Density of states near the Fermi level and work function of sheets that contain niobium from calculation

The following table reports calculated density of states near the Fermi level and work function for 7 sheets that contain niobium, obtained with PBEsol in CP2K 2026.2. The crystal structures used in these calculations had been relaxed beforehand with PBE+D3(BJ).

```
crystal           form  DOS within 0.2 eV of the Fermi level (states/eV per atom)  work function (eV)
TaNbPdS6      2 layers                                                      0.164                 5.7
NbWMoS6   single layer                                                      0.370                 5.9
NbWSe2S2      2 layers                                                      0.408                 5.6
NbWS4     single layer                                                      0.470                 6.0
NbMoS4    single layer                                                      0.487                 6.1
NbSeS         2 layers                                                      0.854                 5.8
NbSe2         5 layers                                                      0.862                 5.6
```

The highest density of states near the Fermi level in the table belongs to NbSe2 (0.862 states/eV per atom) and the lowest density of states near the Fermi level to TaNbPdS6 (0.164 states/eV per atom). Within this set, the work function and the density of states near the Fermi level show no clear relation to each other. The 3 crystals that contain selenium have a mean density of states near the Fermi level of 0.708 states/eV per atom, compared with 0.373 states/eV per atom for the remaining crystals.